# Films with (001) faces compared by mean nearest-neighbour distance and electron affinity

None of the values in this table are measured. The mean nearest-neighbour distance and electron affinity of these 9 films with (001) faces come from PBEsol calculations carried out in the unnamed code.

| crystal | crystal structure | film | mean nearest-neighbour distance (Å) | electron affinity (eV) |
|---|---|---|---|---|
| Sr3SiO(001) | Pnma | 14.1 Å | 2.6193 | 1.66 |
| LaScO3(001) | Pnma | 8.5 Å | 2.1074 | 2.16 |
| HfO2(001) | rutile | 4.8 Å | 1.9889 | 2.19 |
| HfTiO4(001) | C2/m | 21.6 Å | 1.9271 | 3.63 |
| YGaO3(001) | C2/m | 6.0 Å | 1.8966 | 4.24 |
| TaInSe2S2(001) | P2_1/c | 9.5 Å | 2.4364 | 4.66 |
| GdGaO3(001) | C2/m | 5.8 Å | 1.9118 | 4.92 |
| ZnMoO4(001) | P2/c | 9.7 Å | 1.8125 | 5.04 |
| GeO2(001) | P4_12_12 | 7.2 Å | 1.7146 | 5.86 |

Of all the crystals listed, Sr3SiO(001) has the largest mean nearest-neighbour distance (2.6193 Å) and GeO2(001) the smallest (1.7146 Å). As a rule, the crystals with a larger electron affinity have a smaller mean nearest-neighbour distance, though the rule is not strict. TaInSe2S2(001) and HfO2(001) run against this: TaInSe2S2(001) has the larger electron affinity (4.66 eV against 2.19 eV), yet its mean nearest-neighbour distance is larger (2.4364 Å against 1.9889 Å).